For each of 10 crystals that contain scandium, the table shows the basal-plane lattice thermal conductivity at 300 K, minimum optical phonon frequency and refractive index. These are calculated values (PBEsol, VASP).

| crystal | structure | basal-plane lattice thermal conductivity at 300 K (W/(m K)) | min. optical phonon at Γ (cm⁻¹) | long-wavelength refractive index |
|---|---|---|---|---|
| ScAuO2 | P6_3/mmc | 9.45 | 50 | 2.7 |
| ScBS3 | R-3c | 3.43 | 56 | 2.8 |
| Y2ScInN4 | R-3m | 9.59 | 93 | 3.1 |
| YScGaN3 | P3m1 | 5.86 | 94 | 3.1 |
| Sc2AlInN4 | R-3m | 10.73 | 119 | 2.9 |
| ScAl2InN4 | R3m | 10.53 | 123 | 2.7 |
| ScInN2 | I4_1/amd | 12.52 | 141 | 3.1 |
| NaScO2 | R-3m | 14.12 | 168 | 2.0 |
| ScAl2InN4 | I-4 | 38.14 | 185 | 2.5 |
| Sc2AlN3 | P-3m1 | 23.39 | 186 | 3.1 |

By basal-plane lattice thermal conductivity at 300 K, ScAl2InN4 (I-4) comes out on top with 38.14 W/(m K) and ScBS3 at the bottom with 3.43 W/(m K). The basal-plane lattice thermal conductivity at 300 K mostly goes up with the minimum optical phonon frequency. The tendency does not hold for ScBS3 and ScAuO2. With 56 cm⁻¹, ScBS3 has a higher minimum optical phonon frequency than ScAuO2 (50 cm⁻¹), while its basal-plane lattice thermal conductivity at 300 K, 3.43 W/(m K), is lower than that of ScAuO2 (9.45 W/(m K)).